## Point defects in crystals that contain carbon: change in volume per atom and distance to the site's neighbours

The table holds calculated change in volume per atom and distance to the site's neighbours for 9 point defects in crystals that contain carbon. All runs used SevenNet-0 in SevenNet.

| crystal | crystal structure | defect | change in volume (%) | mean distance to neighbours (Å) |
|---|---|---|---|---|
| Si7C | Amm2 | Sb-doped, cell of 32 atoms | 2.6 | 2.511 |
| Al4C3 | R-3m | Si-doped, cell of 28 atoms | -1.2 | 1.923 |
| Zr3CN2 | I4/mmm | 25% O | -0.4 | 2.351 |
| Ti5Al2C3 | R-3m | Sn-doped, cell of 40 atoms | 0.7 | 3.009 |
| NiCO3 | R-3c | Cr-doped, cell of 40 atoms | -1.1 | 2.044 |
| Re2C | P6_3/mmc | 25% Ag | 7.6 | 2.530 |
| Ti5CN4 | R-3m | 25% O | -0.7 | 2.135 |
| Ti2Si3C5 | P3m1 | 25% Nb | 0.9 | 2.092 |
| Si2Ge3C | Imm2 | 16.7% Bi | 8.8 | 2.414 |

Crystals with a larger distance to the site's neighbours mostly have a larger change in volume per atom as well, though not in every case. Sn-doped Ti5Al2C3 and Si2Ge3C with 16.7% Bi do not fit the tendency. With 3.009 Å against 2.414 Å, Sn-doped Ti5Al2C3 has the larger distance to the site's neighbours, while its change in volume per atom of 0.7 % is smaller than the 8.8 % of Si2Ge3C with 16.7% Bi. I find another exception in Zr3CN2 with 25% O and Ti2Si3C5 with 25% Nb: Zr3CN2 with 25% O has the larger distance to the site's neighbours of the two (2.351 Å versus 2.092 Å) and still shows a smaller change in volume per atom (-0.4 % versus 0.9 %). The distance to the site's neighbours hardly differs between Sb-doped Si7C (2.511 Å) and Re2C with 25% Ag (2.530 Å), while the change in volume per atom does, at 2.6 % against 7.6 %.